# Calculated band gaps of crystals that contain bismuth

The table lists the band gaps of 13 crystals that contain bismuth, calculated with PBE0@PBE in GPAW 26.7.0. All structures used here had previously been relaxed with PBEsol. Unlike the other columns, the mean atomic mass is not calculated but taken from the formula of each crystal. Not all of these crystals have necessarily been made. Such calculations cannot tell which can be, and some exist only on paper.

| crystal | structure | mean atomic mass (u) | band gap (eV) |
|---|---|---|---|
| LiMg14BiO16 | P4/mmm | 25 | 4.01 |
| AlB2BiO6 | C2 | 35 | 6.35 |
| LiBiF6 | R-3 | 41 | 5.82 |
| LiBiO3 | R3c | 53 | 2.43 |
| Al2Ga3Bi3O12 | R3 | 54 | 3.86 |
| Li3Bi | Fm-3m | 57 | 1.45 |
| SrBi2O6 | P-31m | 67 | 3.46 |
| BaBi2Cl8 | C2/m | 76 | 4.68 |
| Ta2BiPSe4O4 | Cm | 82 | 2.97 |
| Bi2SeCl2O | P-4m2 | 97 | 2.48 |
| NaBiSe2 | R-3m | 97 | 2.31 |
| Bi2SeO2 | I4/mmm | 106 | 1.84 |
| NaBiTe2 | R3m | 122 | 1.91 |

On the whole, the crystals whose band gap is larger are those whose mean atomic mass is lower. The trend does not hold everywhere. Compared with Li3Bi, Bi2SeCl2O has a larger band gap (2.48 eV against 1.45 eV), but its mean atomic mass is higher (97 u against 57 u). Among these crystals, the band gap is largest for AlB2BiO6 and smallest for Li3Bi, at 6.35 eV and 1.45 eV respectively. The 4 crystals that contain selenium have a mean band gap of 2.40 eV, compared with 3.77 eV for the others.